The table below collects the maximum atomic spin moment and defect formation energy for 14 point defects in crystals that contain lithium, computed with r2SCAN in the unnamed plane-wave code.

```
crystal     crystal structure                                             defect  max. spin moment of an atom (μB)  defect formation energy (eV)
LiTaO3                    R3c                       Ta vacancy, cell of 39 atoms                             0.968                          19.2
Li2ZrTeO6                  R3         Li vacancy (site 1 of 2), cell of 39 atoms                             0.118                           5.5
LiNiP2O7                   C2          O vacancy (site 3 of 4), cell of 32 atoms                             1.610                           1.0
NaLiTaNbO6                 R3                       Ta vacancy, cell of 39 atoms                             1.005                          18.0
Li2CuWMoO8                 P1  Cu-on-Li antisite (site 2 of 2), cell of 26 atoms                             0.512                           3.3
LiF                 rock salt                   F interstitial, cell of 33 atoms                             0.435                           8.4
LiCr3O8                  Pnnm                   O interstitial, cell of 49 atoms                             2.300                           1.6
Li2PNO2                Cmc2_1                        N vacancy, cell of 47 atoms                             0.081                           4.3
LiCoO2                   R-3m                       Co vacancy, cell of 27 atoms                             0.326                           3.9
Li2TaNbO6                  R3                Li-on-Ta antisite, cell of 40 atoms                             0.924                          13.3
Li3BiO4                  P2/c         Li vacancy (site 2 of 3), cell of 31 atoms                             0.189                           5.3
BaLiF3       cubic perovskite                   F interstitial, cell of 41 atoms                             0.444                           1.6
NaLi3H4                 Pm-3m                       Na vacancy, cell of 31 atoms                             0.059                           3.3
LiRuBi2O6              P2_1/c                       Li vacancy, cell of 39 atoms                             1.621                           3.8
```

If we look down the maximum atomic spin moment column, the O interstitial in LiCr3O8 has the largest maximum atomic spin moment, 2.300 μB, while the Na vacancy in NaLi3H4 has the smallest maximum atomic spin moment, 0.059 μB. Knowing the maximum atomic spin moment of one of these crystals wouldn't let us guess its defect formation energy with any confidence.